Calculated elastic constant C12, Poisson's ratio and mean nearest-neighbour distance of crystals that contain gallium

For 9 crystals that contain gallium, I computed the elastic constant C12, Poisson's ratio and mean nearest-neighbour distance with VASP at the rev-vdW-DF2 level, and the results are collected in the following table.

```
crystal              C12 (GPa)  Poisson's ratio  mean nearest-neighbour distance (Å)
GaInTe2 (P-6m2)             17           0.2512                               2.7066
GaInSe2 (R3m)               21           0.2511                               2.5824
GaTe (P-6m2)                20           0.2413                               2.5723
Ga2TeSe (R3m)               19           0.2516                               2.5231
GaSe (P6_3/mmc)             23           0.2450                               2.4684
Mg2Ga2Te2S3 (P-3m1)         30           0.2479                               2.4482
GaP (P-6m2)                 84           0.2685                               2.2645
GaBAsN (P-6m2)             128           0.2516                               1.9054
GaBN2 (P-6m2)              352           0.3636                               1.6987
```

GaBN2 has the highest elastic constant C12 in the table, at 352 GPa, while GaInTe2 has the lowest, at 17 GPa. Where one crystal has a larger mean nearest-neighbour distance than another, its elastic constant C12 is in most cases lower. GaInSe2 does not fit this tendency: its mean nearest-neighbour distance is larger than that of Ga2TeSe (2.5824 Å against 2.5231 Å), yet its elastic constant C12 is higher (21 GPa against 19 GPa). The mean elastic constant C12 is 22 GPa for the 4 crystals that contain tellurium and 122 GPa for the others.